**Calculated transverse speed of sound and Young's modulus for crystals of space group Cm**

Listed are 8 crystals of space group Cm. For each, transverse speed of sound and Young's modulus were calculated with PET-OMAD-S, using UPET.

```
crystal,transverse speed of sound (km/s),Young's modulus (GPa)
Y3Al3In2N8,3.87,231
NbAsP,3.52,203
TaNbCN,3.82,416
TaNbN,3.08,299
Cd6HgTe6Se,1.47,36
ScNbSi2Te8,1.77,48
Cd8Te6SeS,1.53,37
Tl2CdSnSb4,1.60,44
```

Young's modulus ranges from 36 GPa for Cd6HgTe6Se to 416 GPa for TaNbCN. Transverse speed of sound and Young's modulus tend to rise together across the table.

Y3Al3In2N8 and TaNbCN do not follow this tendency. The transverse speed of sound of Y3Al3In2N8 is higher (3.87 km/s vs. 3.82 km/s), yet its Young's modulus is lower than that of TaNbCN (231 GPa vs. 416 GPa). Y3Al3In2N8 and TaNbCN have nearly the same transverse speed of sound (3.87 km/s and 3.82 km/s) but clearly different Young's modulus (231 GPa and 416 GPa).